### Computed minimum direct gaps for crystals that contain oxygen

Below are 15 crystals that contain oxygen. The columns give their minimum direct gaps. These values come from LDA calculations in CP2K 2026.2. The crystal structures were relaxed beforehand with PBEsol. The mean atomic mass is not a calculated result. It follows from the formula.

| crystal | structure | minimum direct gap (eV) | mean atomic mass (u) |
|---|---|---|---|
| LaCuSeO | P4/nmm | 1.60 | 74.4 |
| NaLaTi2O6 | I-42m | 2.01 | 35.4 |
| NaYSn2O6 | P4/mmm | 1.98 | 44.5 |
| ZnSnO3 | R32 | 1.18 | 46.4 |
| Mg2Zn3Cd3O8 | P3m1 | 0.22 | 44.4 |
| TiGeO4 | Cmmm | 1.08 | 30.7 |
| CoAgO2 | R-3m | 0.38 | 49.7 |
| Mg2SiO4 | spinel | 4.95 | 20.1 |
| CdSnO3 | R32 | 0.52 | 55.8 |
| Mg3ZnO4 | R-3m | 3.14 | 25.3 |
| SnO2 | rutile | 0.72 | 50.2 |
| GeCN2O | P2_1 | 4.05 | 25.7 |
| MgZn7O8 | P3m1 | 0.84 | 38.1 |
| CaTi2PbO6 | Pmm2 | 2.67 | 43.9 |
| Mg2TiO4 | Imma | 2.66 | 22.9 |

Of all crystals here, Mg2SiO4 has the largest minimum direct gap. Its value is 4.95 eV. The smallest minimum direct gap is that of Mg2Zn3Cd3O8, at 0.22 eV. Crystals with a higher mean atomic mass mostly have a smaller minimum direct gap. This is a tendency, not a strict rule. LaCuSeO and Mg2Zn3Cd3O8 go against this tendency. LaCuSeO has the higher mean atomic mass, 74.4 u against 44.4 u. Yet its minimum direct gap is larger, 1.60 eV against 0.22 eV. Compare also NaYSn2O6 with TiGeO4. The mean atomic mass is higher for NaYSn2O6, at 44.5 u against 30.7 u. The minimum direct gap does not follow. For NaYSn2O6 it is 1.98 eV, and for TiGeO4 it is 1.08 eV, so it is larger for NaYSn2O6. Mg2Zn3Cd3O8 has a mean atomic mass of 44.4 u, and CaTi2PbO6 one of 43.9 u. These are nearly equal. The minimum direct gap is 0.22 eV for Mg2Zn3Cd3O8 but 2.67 eV for CaTi2PbO6.